# Table of crystals that contain cobalt with maximum atomic spin moment and density of states near the Fermi level

We calculate maximum atomic spin moment and density of states near the Fermi level for 18 crystals that contain cobalt with HSE06, running the unnamed code, and list the results below. Before these calculations, another method, PBEsol, relaxes the crystal structures.

| crystal | structure | max. spin moment of an atom (μB) | DOS within 0.2 eV of the Fermi level (states/eV per atom) |
|---|---|---|---|
| Mn4Co3Pt | P4/mmm | 3.815 | 0.536 |
| Cr2CoSe4 | C2/m | 3.136 | 0.203 |
| FeCo8 | I4/mmm | 3.266 | 0.269 |
| Mn4Co3Ni | P4/mmm | 3.656 | 0.502 |
| Co3Ni4Pd | P2/m | 2.184 | 0.245 |
| CaCoNiGe2 | I-4m2 | 1.655 | 0.381 |
| Co3Rh | Cu3Au type | 2.170 | 0.466 |
| Co2ReSi | Heusler | 1.765 | 0.230 |
| Mn4Co3Pd | P4/mmm | 3.880 | 0.547 |
| Sc2AlCo | P4/mmm | 1.678 | 0.348 |
| MnCoRhGe | F-43m | 3.859 | 0.249 |
| Co3As | Pm-3n | 2.047 | 0.232 |
| AlCo3Ni4 | P2/m | 2.033 | 0.271 |
| Co3Ni4Pt | P2/m | 2.142 | 0.297 |
| MnCo2Si | Heusler | 3.433 | 0.203 |
| Sc2InCo | P4/mmm | 1.697 | 0.328 |
| CaCoNiSn2 | I-4m2 | 1.834 | 0.379 |
| GaCo3Ge2 | P6/mmm | 0.481 | 0.213 |

The maximum atomic spin moment spans from 0.481 μB for GaCo3Ge2 to 3.880 μB for Mn4Co3Pd. In this table the density of states near the Fermi level and the maximum atomic spin moment show no clear relation. We follow one element down its group while the rest stays fixed: Mn4Co3Ni 3.656 μB, Mn4Co3Pd 3.880 μB, Mn4Co3Pt 3.815 μB. The maximum atomic spin moment shows no steady trend. Averaged over the 5 crystals that contain manganese, the maximum atomic spin moment is 3.729 μB, against 2.007 μB for the rest.